Calculated density and mean nearest-neighbour distance of crystals of three elements

The density and mean nearest-neighbour distance of the 9 crystals of three elements in the following table are calculated values, obtained with CHGNet 0.3.0 as implemented in the chgnet package. The column of mean atomic masses is taken from the formulas and does not come from the calculations.

\begin{tabular}{lrrr}
\hline
crystal & mean atomic mass (u) & density (g/cm³) & mean nearest-neighbour distance (Å) \\
\hline
Mg3CdO4 (Pm) & 31.17 & 3.846 & 2.02 \\
CdCo2O3 (Cm) & 46.38 & 5.619 & 2.02 \\
Ba2SiO4 (I4/mmm) & 52.39 & 5.944 & 2.10 \\
BaBiO3 (R-3) & 78.86 & 7.608 & 2.30 \\
NbBi2O6 (Pbca) & 67.43 & 7.720 & 2.10 \\
LaNi4Cu (P-6m2) & 72.87 & 8.372 & 2.53 \\
HfSnO4 (R-3m) & 60.20 & 8.994 & 2.20 \\
V2WN3 (P3) & 54.62 & 9.070 & 1.99 \\
NiWSi (Amm2) & 90.21 & 11.953 & 2.43 \\
\hline
\end{tabular}

There is a general tendency for the mean atomic mass to be higher in crystals whose mean nearest-neighbour distance is larger. This is not without exceptions. Mg3CdO4, whose mean nearest-neighbour distance of 2.02 Å is larger than that of V2WN3 (1.99 Å), has a mean atomic mass of 31.17 u, which is lower than the 54.62 u of V2WN3.